**Sulfur-doped crystals: distance to the site's neighbours and gap between filled and empty levels**

Calculations with r2SCAN+D3(BJ) in VASP were carried out for 8 sulfur-doped crystals. The table lists the resulting distance to the site's neighbours and gap between filled and empty levels.

```
crystal    crystal structure                     defect  mean distance to neighbours (Å)  gap between filled and empty levels (eV)
ZrNCl                   R-3m  S-doped, cell of 24 atoms                           2.8489                                       0.0
BiI                     C2/m  S-doped, cell of 24 atoms                           2.6011                                       0.0
BiSeI                   Pnma  S-doped, cell of 24 atoms                           2.7863                                       0.4
BiSbTeSe2                 Cm  S-doped, cell of 30 atoms                           2.7264                                       0.7
Ga2TeSe               P6_3mc  S-doped, cell of 32 atoms                           2.4095                                       0.9
SnSe2              CdI2 type  S-doped, cell of 27 atoms                           2.6016                                       1.0
MoSe2                    R3m  S-doped, cell of 36 atoms                           2.4033                                       1.0
SiSe2                   Ibam  S-doped, cell of 36 atoms                           2.1395                                       2.1
```

Crystals with a larger gap between filled and empty levels generally had a smaller distance to the site's neighbours. S-doped BiSbTeSe2 and S-doped BiI went against this trend. S-doped BiSbTeSe2 had the larger gap between filled and empty levels of the two (0.7 eV against 0.0 eV), yet its distance to the site's neighbours was larger: 2.7264 Å against 2.6011 Å. The 3 crystals that contain bismuth had a mean distance to the site's neighbours of 2.7046 Å, the others one of 2.4806 Å.